Calculated mean nearest-neighbour distances of crystals that contain zinc

We calculated the mean nearest-neighbour distances for 8 crystals that contain zinc with vdW-DF-cx in Quantum ESPRESSO, and the results are listed below. The mean atomic mass is worked out from the formula, not from the calculations.

```
crystal  structure  mean nearest-neighbour distance (Å)  mean atomic mass (u)
ZnSO4        F-43m                                1.549                 26.91
ZnSiN2         R3m                                1.781                 30.37
ZnGeN2         R3m                                1.877                 41.51
ZnPtF6         R-3                                1.966                 46.81
ZnS         P6_3mc                                2.321                 48.72
MgZnSe2        R3m                                2.478                 61.91
MgZnSe2       R-3m                                2.674                 61.91
HgZnTe2       P3m1                                2.694                130.29
```

As a general tendency, the mean nearest-neighbour distance is larger where the mean atomic mass is higher. The largest mean nearest-neighbour distance belongs to HgZnTe2 (2.694 Å), and the smallest to ZnSO4 (1.549 Å).